In this example, 13 crystals that contain yttrium are compared. Their phonon-limited resistivity at 300 K, maximum zone-centre phonon frequency without LO shift and volume per atom were calculated with r2SCAN, using the unnamed plane-wave code.

```
crystal   structure  resistivity from phonons at 300 K (μΩ cm)  max. phonon at Γ, no LO shift (cm⁻¹)  volume per atom (Å³)
YB2          P6/mmm                                         15                                603.50                12.145
YPt3     Cu3Au type                                         14                                196.50                17.177
YRh       CsCl type                                          6                                144.16                19.928
YAl2Si2       P-3m1                                         15                                381.82                20.023
YCu       CsCl type                                         19                                144.76                20.785
YS        rock salt                                         26                                290.72                21.099
YAu       CsCl type                                         26                                 99.93                23.033
Y2C            R-3m                                         60                                401.25                23.163
YSe       rock salt                                         44                                206.71                23.890
YIn3     Cu3Au type                                         13                                164.28                24.583
YSn3     Cu3Au type                                         27                                146.57                25.887
YMg       CsCl type                                         31                                229.40                27.763
La3YN         Pm-3m                                         56                                201.74                28.783
```

When the crystals are compared in pairs, the one with the larger volume per atom usually also has the higher phonon-limited resistivity at 300 K. Not all crystals follow the trend, as YIn3 and YCu show. The volume per atom is larger for YIn3 (24.583 Å³ versus 20.785 Å³), but the phonon-limited resistivity at 300 K of YIn3, 13 μΩ cm, is lower than that of YCu, 19 μΩ cm. For Y2C, the phonon-limited resistivity at 300 K is highest in the table, at 60 μΩ cm. For YRh, it is lowest, at 6 μΩ cm.